# Computed surface energy and mean nearest-neighbour distance for a set of films with (001) faces

In the table, 16 films with (001) faces are listed together with their surface energy and mean nearest-neighbour distance, obtained from MACE-MPA-0 calculations performed in MACE.

\begin{tabular}{lrrrr}
\hline
crystal & crystal structure & film & surface energy (J/m²) & mean nearest-neighbour distance (Å) \\
\hline
Y2ZrCdO6(001) & P2\_1/c & 5.8 Å & 1.0 & 2.09 \\
Cu(001) & fcc & 8.9 Å & 1.4 & 2.55 \\
Ti2C(001) & Fd-3m & 4.3 Å & 2.0 & 2.06 \\
LaSb(001) & rock salt & 13.1 Å & 0.5 & 3.23 \\
BaO2(001) & I4/mmm & 3.4 Å & 0.5 & 1.99 \\
TiSi2(001) & Cmcm & 3.6 Å & 1.7 & 2.44 \\
MgTi2O5(001) & Cmcm & 15.2 Å & 1.1 & 1.87 \\
RhRuO4(001) & P2\_1/c & 7.7 Å & 1.3 & 1.93 \\
BaLa2ZrO6(001) & P2\_1/c & 12.0 Å & 0.5 & 2.17 \\
AuSb2(001) & Pa-3 & 6.7 Å & 0.4 & 2.75 \\
PtSi(001) & Pnma & 11.8 Å & 1.4 & 2.43 \\
PtBiTe(001) & P2\_13 & 6.8 Å & 0.3 & 2.72 \\
Co(001) & fcc & 12.2 Å & 2.6 & 2.45 \\
FeNi(001) & Pmma & 8.6 Å & 2.4 & 2.47 \\
HfTiO4(001) & P2\_1 & 15.1 Å & 2.3 & 1.98 \\
Mo(001) & bcc & 7.9 Å & 3.2 & 2.67 \\
\hline
\end{tabular}

When the mean nearest-neighbour distance is compared with the surface energy across the table, no systematic trend emerges.